**Calculated minimum direct gap and effective hole mass of crystals of space group Amm2 that contain oxygen**

Below are 9 crystals of space group Amm2 that contain oxygen with their minimum direct gap and effective hole mass. The values come from calculations with PBEsol, run in CP2K 2026.2. The geometries used here were relaxed with another method, r2SCAN. Mean atomic mass is fixed by the formula. It is not an output of the calculations.

\begin{tabular}{lrrr}
\hline
crystal & minimum direct gap (eV) & hole mass (mₑ) & mean atomic mass (u) \\
\hline
BaSn2PbO6 & 1.6 & 1.345 & 67.8 \\
HfTiPb2O6 & 2.7 & 0.492 & 73.7 \\
PbZrO3 & 2.8 & 0.577 & 69.3 \\
KScHf2O6 & 3.6 & 1.706 & 53.7 \\
KHf2AsO6 & 3.7 & 1.820 & 56.7 \\
KScZr2O6 & 3.7 & 1.770 & 36.2 \\
KLaHf2O6 & 3.7 & 1.270 & 63.1 \\
BaHf2PbO6 & 3.9 & 1.535 & 79.8 \\
KYHf2O6 & 4.4 & 1.512 & 58.1 \\
\hline
\end{tabular}

The effective hole mass ranges from 0.492 mₑ for HfTiPb2O6 to 1.820 mₑ for KHf2AsO6. Crystals with a higher mean atomic mass mostly have a smaller effective hole mass. Compare BaHf2PbO6 and KLaHf2O6. BaHf2PbO6 has a higher mean atomic mass, 79.8 u against 63.1 u. Yet its effective hole mass is larger, 1.535 mₑ against 1.270 mₑ. Consider KScHf2O6 1.706 mₑ, KYHf2O6 1.512 mₑ, KLaHf2O6 1.270 mₑ. One element goes down a group from each crystal to the next. The effective hole mass falls every time. Split the table into the 4 crystals that contain lead and the rest. The mean effective hole mass is 0.987 mₑ for the first group and 1.616 mₑ for the second.